## Defect formation energy and maximum shift of a host atom of point defects in crystals that contain molybdenum, as calculated

Let's start with the table. It holds the defect formation energy and maximum shift of a host atom of 12 point defects in crystals that contain molybdenum, all computed with rev-vdW-DF2 in VASP.

```
crystal,crystal structure,defect,defect formation energy (eV),max. shift of a host atom (Å)
Mo2TeS3,P3m1,"Li interstitial, cell of 37 atoms",-0.268,1.459
MoTeSe,Cm,"Te vacancy (site 1 of 4), cell of 23 atoms",2.269,0.155
WMoSe2S2,P-6m2,"Se vacancy, cell of 23 atoms",2.719,0.064
WMoS4,P-6m2,"S vacancy (next to 3 W), −1% biaxial strain in the (0001) plane, cell of 23 atoms",3.141,0.055
TiMoS4,P-6m2,"S vacancy (next to 3 Mo), cell of 23 atoms",3.459,0.084
TaMoTe4,P-6m2,"Te-on-Mo antisite, cell of 24 atoms",3.569,0.219
WMoTe4,P-6m2,"Te interstitial, cell of 25 atoms",4.048,0.424
VMoTe3Se,P3m1,"Mo-on-Te antisite (site 3 of 3), cell of 24 atoms",4.162,0.179
WMoTe2SeS,P3m1,"W-on-Te antisite (site 1 of 4), cell of 36 atoms",4.382,0.205
TaReMo2S8,Pmm2,"Re interstitial, cell of 25 atoms",4.547,0.238
MoSeS,P-6m2,"Mo-on-Se antisite, cell of 24 atoms",4.731,0.071
Mo4Se7S,P3m1,"Mo vacancy (site 2 of 4), cell of 35 atoms",5.208,0.028
```

The maximum shift of a host atom is largest for the Li interstitial in Mo2TeS3 (1.459 Å) and smallest for the Mo vacancy in Mo4Se7S (0.028 Å). If you look for a relation between the defect formation energy and the maximum shift of a host atom here, you won't find a clear one. If we split the table, the 6 crystals that contain tellurium average 0.440 Å in maximum shift of a host atom, and the others average 0.090 Å.

We treat the defects as neutral, and the energies refer to exchanging atoms with the pure elements.